Density and volume per atom for a set of crystals of space group I4/mmm

For 10 crystals of space group I4/mmm, the density and volume per atom were calculated with PBE, using VASP 6.6.1, and the results are collected in the following table. Unlike the other columns, the mean atomic mass is obtained from the formula alone and was not calculated.

| crystal | density (g/cm³) | mean atomic mass (u) | volume per atom (Å³) |
|---|---|---|---|
| TaPb2 | 14.0 | 198.4 | 23.6 |
| W2MoGe6 | 10.8 | 99.9 | 15.4 |
| Sb4O | 6.1 | 100.6 | 27.5 |
| SiGe2 | 5.3 | 57.8 | 18.2 |
| BeAg2F4 | 5.2 | 43.0 | 13.7 |
| Mg3Cd2Se5 | 5.2 | 69.3 | 22.1 |
| Zr2F | 5.2 | 67.1 | 21.6 |
| Be3I | 3.8 | 38.5 | 17.0 |
| CsH3 | 3.1 | 34.0 | 18.4 |
| Na2GaCl3 | 2.0 | 37.0 | 31.3 |

Of the crystals listed, Na2GaCl3 has the largest volume per atom (31.3 Å³), while BeAg2F4 has the smallest volume per atom (13.7 Å³). For the crystals listed here, the volume per atom cannot be predicted from the mean atomic mass in any clear way. A similar mean atomic mass does not guarantee a similar volume per atom. For W2MoGe6 and Sb4O, the mean atomic mass is 99.9 u and 100.6 u, but the volume per atom is 15.4 Å³ and 27.5 Å³.